### Table of band gap and formation energy for crystals that contain rubidium

The band gap and formation energy given here for 11 crystals that contain rubidium were calculated, with PBE as the method and GPAW as the code.

| crystal | structure | band gap (eV) | formation energy (eV/atom) |
|---|---|---|---|
| RbNa3F4 | Pm-3m | 4.706 | -2.55 |
| RbF | CsCl type | 5.900 | -2.55 |
| CsRbK2I2Br2 | I-4m2 | 3.836 | -1.71 |
| CsRbSnCl6 | F-43m | 2.611 | -1.56 |
| Rb2CuBiCl6 | P4/mmm | 0.000 | -1.25 |
| CsRb3Ga4S8 | C2 | 2.900 | -1.05 |
| CsRbCl8 | Pc | 2.474 | -0.90 |
| RbCd2AsSe | I-4m2 | 0.000 | -0.46 |
| Rb5AuSb2 | R-3m | 0.635 | -0.45 |
| Rb2Cd8As5P | Pm | 0.000 | -0.24 |
| RbNaAu2 | Heusler | 0.000 | -0.17 |

In most cases, the crystal with the higher formation energy has the smaller band gap. Compare Rb5AuSb2 and Rb2CuBiCl6: Rb5AuSb2 has a higher formation energy, -0.45 eV/atom against -1.25 eV/atom, and still its band gap of 0.635 eV is larger than the 0.000 eV of Rb2CuBiCl6.